# Crystals of space group Pmm2 and their calculated formation energy and mean nearest-neighbour distance

The table below lists the formation energy and mean nearest-neighbour distance of 16 crystals of space group Pmm2, which we calculate with PBEsol in VASP. Unlike the other values, the mean atomic mass follows from the formula and requires no calculation.

| crystal | formation energy (eV/atom) | mean atomic mass (u) | mean nearest-neighbour distance (Å) |
|---|---|---|---|
| Ba2HfTiO6 | −3.3482 | 59.70 | 2.137 |
| ZrTi3V2N6 | −1.6533 | 35.06 | 2.078 |
| Ta2WMoN4 | −0.8834 | 87.21 | 2.190 |
| Al6Co2CuPt3 | −0.7200 | 77.38 | 2.522 |
| ZrNiSi2 | −0.5728 | 51.52 | 2.436 |
| Al5InAs4N2 | −0.3899 | 48.12 | 2.235 |
| Zr3Nb3Ga2 | −0.2267 | 86.48 | 2.689 |
| Ga2SbP | −0.1979 | 73.05 | 2.479 |
| AlGaIn2Sb2As2 | −0.1518 | 89.96 | 2.579 |
| TaNb3Bi2As2 | −0.1402 | 128.43 | 2.690 |
| Fe4TeSe3 | −0.0834 | 73.49 | 2.444 |
| AlCu4Ag3 | 0.0036 | 75.60 | 2.630 |
| CoRhRu2 | 0.0715 | 91.00 | 2.571 |
| ZnCd3Cu4Ag4 | 0.0860 | 90.69 | 2.630 |
| Co3RhRu4 | 0.0871 | 85.50 | 2.542 |
| GaIn3Sb3N | 0.1261 | 99.18 | 2.537 |

Where the formation energy is higher, the mean nearest-neighbour distance is mostly larger too. GaIn3Sb3N and Zr3Nb3Ga2 go against this tendency: GaIn3Sb3N has the higher formation energy (0.1261 eV/atom against −0.2267 eV/atom), yet its mean nearest-neighbour distance is smaller (2.537 Å against 2.689 Å). Another exception appears with Co3RhRu4 and TaNb3Bi2As2. The formation energy of Co3RhRu4 is higher, 0.0871 eV/atom compared with −0.1402 eV/atom for TaNb3Bi2As2, but its mean nearest-neighbour distance (2.542 Å) is smaller than that of TaNb3Bi2As2 (2.690 Å). The formation energy ranges from −3.3482 eV/atom for Ba2HfTiO6 to 0.1261 eV/atom for GaIn3Sb3N. Whether every crystal in this list can be made remains open, since calculations like these do not address it. Some are known only on paper.